Calculated mean nearest-neighbour distance and surface energy for films with (001) faces

For 8 films with (001) faces, the mean nearest-neighbour distance and surface energy given here were computed with MACE-MPA-0, using MACE.

| crystal | crystal structure | film | mean nearest-neighbour distance (Å) | surface energy (J/m²) |
|---|---|---|---|---|
| CrB(001) | Cmcm | 4.3 Å | 1.94 | 3.71 |
| Mg2Zn(001) | C2/c | 5.0 Å | 2.93 | 0.56 |
| LaGaO3(001) | Pnma | 11.0 Å | 2.06 | 1.10 |
| PbTe(001) | rock salt | 13.1 Å | 3.09 | 0.14 |
| Co(001) | fcc | 5.3 Å | 2.46 | 2.65 |
| NdS(001) | rock salt | 5.8 Å | 2.86 | 0.52 |
| TiNbSi4(001) | C2/m | 7.2 Å | 2.46 | 1.89 |
| LiNiO2(001) | I4_1/amd | 8.3 Å | 1.98 | 1.25 |

The mean nearest-neighbour distance and the surface energy largely move against each other, and a lower surface energy is found mostly among the crystals whose mean nearest-neighbour distance is larger. Compare Co(001) with LiNiO2(001). The former has the larger mean nearest-neighbour distance, 2.46 Å against 1.98 Å, but its surface energy is higher, 2.65 J/m² against 1.25 J/m².